### Overview of minimum direct gap and ionisation energy in films with (010) faces

For 8 films with (010) faces, we calculated the minimum direct gap and ionisation energy with HSE06@PBE in GPAW 26.7.0, and the results are collected below. The geometries used here come from an earlier relaxation with PBEsol.

\begin{tabular}{lrrrr}
\hline
crystal & crystal structure & film & minimum direct gap (eV) & ionisation energy (eV) \\
\hline
MgZn2CdO4(010) & Cm & 6.7 Å & 3.02 & 7.133 \\
SiGe5(010) & Imm2 & 18.0 Å, H-capped & 1.40 & 4.633 \\
Si3Ge(010) & Imm2 & 6.4 Å, H-capped & 1.74 & 4.978 \\
LaLuY2O6(010) & – & 8 Å, Lu at the surface & 4.37 & 5.787 \\
RbTlTe(010) & Pnma & 7.7 Å & 1.60 & 4.184 \\
Mg3Se2S(010) & Cmc2\_1 & 10.8 Å & 3.73 & 6.886 \\
SnSiO4(010) & P2\_1/c & 4.6 Å & 3.75 & 9.321 \\
AlInP2(010) & Cm & 8.0 Å & 2.54 & 5.958 \\
\hline
\end{tabular}

Of all the entries, LaLuY2O6(010) comes out with the largest minimum direct gap (4.37 eV) and SiGe5(010) with the smallest minimum direct gap (1.40 eV). The ionisation energy and the minimum direct gap go roughly together in this table, in that a higher ionisation energy usually comes with a larger minimum direct gap.

This does not hold for MgZn2CdO4(010) and LaLuY2O6(010). The ionisation energy of MgZn2CdO4(010) is higher (7.133 eV against 5.787 eV), but its minimum direct gap of 3.02 eV is smaller than the 4.37 eV of LaLuY2O6(010). Averaged over the 3 entries that contain oxygen, the minimum direct gap comes to 3.71 eV, against 2.20 eV for the remaining crystals.